Band gap, electron affinity and ionisation energy for films with (110) faces

Given below: band gap, electron affinity and ionisation energy of 8 films with (110) faces. All values were calculated with HSE06, using VASP. The crystal structures were relaxed beforehand with PBEsol.

```
crystal       crystal structure             film  band gap (eV)  electron affinity (eV)  ionisation energy (eV)
ZnS(110)            zinc blende            7.6 Å           3.72                     3.0                     6.8
GaAgSe2(110)              I-42d            4.2 Å           3.21                     3.4                     6.6
AlP(110)            zinc blende            5.8 Å           1.04                     5.0                     6.1
HgS(110)            zinc blende           18.7 Å           0.98                     5.0                     6.0
AlAs(110)           zinc blende            8.0 Å           1.81                     4.0                     5.9
CdTe(110)           zinc blende           13.9 Å           2.07                     3.7                     5.7
CsI(110)              CsCl type            6.4 Å           4.41                     1.3                     5.7
SiGeSn(110)                C2/m  7.9 Å, H-capped           2.27                     3.1                     5.3
```

The electron affinity tends to be smaller where the band gap is larger. An exception: the band gap of GaAgSe2(110) is larger than that of SiGeSn(110) (3.21 eV against 2.27 eV), but its electron affinity is larger (3.4 eV against 3.1 eV).